All entries in the table below, the volume per atom, bulk modulus and Young's modulus of 9 crystals of three elements, are results of calculations with SevenNet-l3i5 performed in SevenNet 0.13.0.

| crystal | volume per atom (Å³) | bulk modulus (GPa) | Young's modulus (GPa) |
|---|---|---|---|
| Ti3Sn2Sb2 (C2/m) | 22.5 | 65.29 | 55.8 |
| NiRuGe2 (P2_1) | 14.0 | 140.10 | 104.3 |
| Zr4HfN5 (R-3m) | 12.2 | 244.90 | 315.7 |
| TiIrO4 (Cmmm) | 10.9 | 232.92 | 209.3 |
| In5As4P (Cm) | 29.0 | 49.75 | 60.8 |
| Co3Ni3Cu2 (P-4m2) | 11.1 | 204.00 | 214.0 |
| Nb3CrO8 (Immm) | 12.2 | 180.48 | 169.4 |
| TiWC (P3m1) | 12.6 | 226.09 | 222.9 |
| Co4SiGe3 (Cm) | 13.1 | 156.30 | 170.2 |

The volume per atom spans a range from 10.9 Å³ for TiIrO4 to 29.0 Å³ for In5As4P. The volume per atom and the bulk modulus broadly run against each other: where the volume per atom is larger, the bulk modulus is usually lower. One exception is Zr4HfN5: its volume per atom of 12.2 Å³ is larger than that of Co3Ni3Cu2 (11.1 Å³), but its bulk modulus, 244.90 GPa, is higher than the 204.00 GPa of Co3Ni3Cu2.